A table of crystals that contain barium with mean nearest-neighbour distance and density

Here are 14 crystals that contain barium. We calculated their mean nearest-neighbour distance and density with SevenNet-l3i5, using SevenNet 0.13.0. One column doesn't come from the calculations: the mean atomic mass. You get that from the formula.

```
crystal              mean nearest-neighbour distance (Å)  density (g/cm³)  mean atomic mass (u)
BaAgP (P6_3/mmc)                                    2.90             5.70                 92.06
Ba2AsPBr2 (P1)                                      2.83             4.38                 90.06
Ba3MgSi8 (Cmmm)                                     2.72             3.73                 55.08
BaSrGe2S6 (P-6m2)                                   2.61             3.98                 56.26
Ba4PtO6 (R-3c)                                      2.35             6.95                 76.40
Ba2SrHf3O9 (Cmmm)                                   2.26             7.88                 69.45
BaSr2Sn3O9 (P4/mmm)                                 2.23             6.35                 54.18
Ba3ZrRuSnO9 (Amm2)                                  2.22             6.60                 57.80
Ba2InSbO6 (P4/mmm)                                  2.22             6.71                 60.72
Ba2NbRuO6 (P4/mmm)                                  2.19             6.75                 56.46
BaSrTiSnO6 (P4/mmm)                                 2.17             6.01                 48.75
BaSrNbAlO6 (I4/mmm)                                 2.14             5.65                 44.08
BaSrNi2O4 (Amm2)                                    2.10             5.58                 50.79
BaSrTi2O6 (Pmm2)                                    2.06             5.34                 41.67
```

Now compare the mean nearest-neighbour distance with the mean atomic mass. A larger mean nearest-neighbour distance mostly comes with a higher mean atomic mass. Here's an exception. The mean nearest-neighbour distance of Ba3MgSi8, 2.72 Å, is larger than the 2.22 Å of Ba2InSbO6. Even so, the mean atomic mass of Ba3MgSi8 is lower: 55.08 u, where Ba2InSbO6 has 60.72 u. Which crystal has the largest mean nearest-neighbour distance? That's BaAgP, at 2.90 Å. The smallest belongs to BaSrTi2O6, at 2.06 Å.